What follows is a table of 15 films with (111) faces with their maximum atomic spin moment and density of states near the Fermi level. None of the values is measured. All were calculated at the LDA (VWN) level using FLEUR. The structures used here were not relaxed with the same method. They had been relaxed earlier with PBE.

| crystal | crystal structure | film | max. spin moment of an atom (μB) | DOS within 0.2 eV of the Fermi level (states/eV per atom) |
|---|---|---|---|---|
| Fe(111) | bcc | 12.2 Å | 2.741 | 1.238 |
| Ni(111) | fcc | 6.1 Å | 0.712 | 2.039 |
| FePd3(111) | Cu3Au type | 6.7 Å | 3.308 | 1.027 |
| Co5Rh2(111) | – | 14 Å, Rh at the surface | 1.791 | 1.351 |
| Fe5Ni9Pd6(111) | – | 10 Å, Pd at the surface | 2.957 | 0.853 |
| Co5Ni2(111) | – | 14 Å, Ni at the surface | 1.715 | 1.287 |
| VAg3(111) | Cu3Au type | 9.5 Å | 2.771 | 1.015 |
| Fe5Ni9Pt6(111) | – | 10 Å, Pt at the surface | 2.903 | 0.864 |
| VPt3(111) | Cu3Au type | 13.6 Å | 1.272 | 1.216 |
| FeNi3(111) | – | 10 Å, Ni at the surface | 2.909 | 0.927 |
| CoPd3(111) | Cu3Au type | 4.5 Å | 2.175 | 1.643 |
| Fe5Co6Ni9(111) | – | 10 Å, Co at the surface | 2.834 | 1.044 |
| Co(111) | – | 14 Å, Co at the surface | 1.746 | 1.151 |
| MnPt3(111) | Cu3Au type | 6.8 Å | 3.967 | 1.167 |
| Co5Pt2(111) | – | 14 Å, Pt at the surface | 1.807 | 1.093 |

The maximum atomic spin moment spans from 0.712 μB for Ni(111) up to 3.967 μB for MnPt3(111). There is an inverse tendency here: a higher density of states near the Fermi level usually comes with a smaller maximum atomic spin moment. The tendency does not always hold. For MnPt3(111) the density of states near the Fermi level is 1.167 states/eV per atom, for VAg3(111) it is 1.015 states/eV per atom. The maximum atomic spin moment of MnPt3(111) is 3.967 μB, which is larger than the 2.771 μB of VAg3(111). Averaged over the 6 crystals that contain iron, the maximum atomic spin moment comes to 2.942 μB. For the remaining crystals the mean is 1.995 μB.